## Overview of density and band gap in crystals that contain oxygen

The table below lists the density and band gap of 20 crystals that contain oxygen, all calculated with PBEsol in SIESTA.

```
crystal     structure  density (g/cm³)  band gap (eV)
ZrHf2NbO8        Pmm2              8.5           0.00
Sr3Zr2NbO9     P4/mmm              5.5           0.00
TaWO4         P-42_1m             10.4           0.00
LuTiSeO6         P312              6.2           0.00
CdO               R3m              6.7           0.00
CdO          P4_2/mnm              6.3           0.00
Cs2CuO2        I4/mmm              4.8           0.00
ZnNi2O4        spinel              6.0           0.00
LiZr2AlO6      P4/mmm              4.0           0.00
LiInSnO4       Pmc2_1              6.0           0.22
AgSnBO4           I-4              5.4           0.44
Mg2Zn3CdO6         R3              5.0           1.29
BaSrScBiO6         R3              6.6           1.55
CaMoPb2O6       Fm-3m              7.7           1.62
Ba2SrTi3O9       Cmmm              5.8           1.75
Ba2WPbO6         I4/m              7.9           2.01
Ba2LaNbO6        Pmm2              5.7           2.40
Ba2LaTaO6        Pmm2              6.5           2.96
Si3GeO8           R3m              2.2           4.78
YAlO3            R-3c              5.4           5.04
```

The highest density in this set belongs to TaWO4 (10.4 g/cm³). The lowest belongs to Si3GeO8 (2.2 g/cm³). For these crystals, density and band gap vary largely independently of each other. With a density of 5.5 g/cm³ for Sr3Zr2NbO9 and 5.4 g/cm³ for YAlO3, the two are almost equal in density. Their band gap values, 0.00 eV and 5.04 eV, are not.

With PBEsol, calculated band gaps usually come out smaller than those from measurements.